### Density, mean nearest-neighbour distance and formation energy for a set of crystals of space group Imm2

For 11 crystals of space group Imm2, I calculated the density, mean nearest-neighbour distance and formation energy with LDA in SIESTA. The results are in the table below. The column for mean atomic mass requires no calculation, since it follows from the formula.

| crystal | mean atomic mass (u) | density (g/cm³) | mean nearest-neighbour distance (Å) | formation energy (eV/atom) |
|---|---|---|---|---|
| Ta3WS8 | 81.9 | 7.877 | 2.4233 | -1.351 |
| Si3C2 | 21.7 | 3.087 | 1.9318 | -0.022 |
| Si4GeC | 32.8 | 3.248 | 2.1697 | 0.300 |
| Ga5Sb3P2 | 77.6 | 5.254 | 2.4401 | -0.188 |
| VW3S8 | 71.6 | 7.176 | 2.3669 | -1.209 |
| AlGaInSb3 | 96.1 | 5.280 | 2.6765 | -0.116 |
| MgCdHg3Te5 | 137.6 | 6.859 | 2.7824 | -0.279 |
| MgCdHg3S5 | 89.9 | 6.209 | 2.4882 | -0.656 |
| MgCdHg3Se5 | 113.3 | 6.842 | 2.6042 | -0.477 |
| Ta3NbS8 | 74.4 | 7.041 | 2.4397 | -1.419 |
| NbFeIr2O8 | 55.1 | 9.064 | 1.8915 | -1.853 |

Of the crystals in the table, Si4GeC has the highest formation energy, at 0.300 eV/atom, and NbFeIr2O8 has the lowest formation energy, at -1.853 eV/atom. Crystals with a higher formation energy tend, on the whole, to have a lower density. An exception can be seen in MgCdHg3Te5, whose formation energy (-0.279 eV/atom) is higher than that of MgCdHg3S5 (-0.656 eV/atom), while its density (6.859 g/cm³) is higher than that of MgCdHg3S5 (6.209 g/cm³). The mean formation energy is -1.159 eV/atom for the 4 crystals that contain sulfur, against -0.376 eV/atom for the rest. In the series MgCdHg3S5 -0.656 eV/atom, MgCdHg3Se5 -0.477 eV/atom, MgCdHg3Te5 -0.279 eV/atom, where only one element changes down a group of the periodic table, the formation energy rises at each step.

With LDA, volumes usually come out slightly smaller than measured. The densities are correspondingly slightly too high.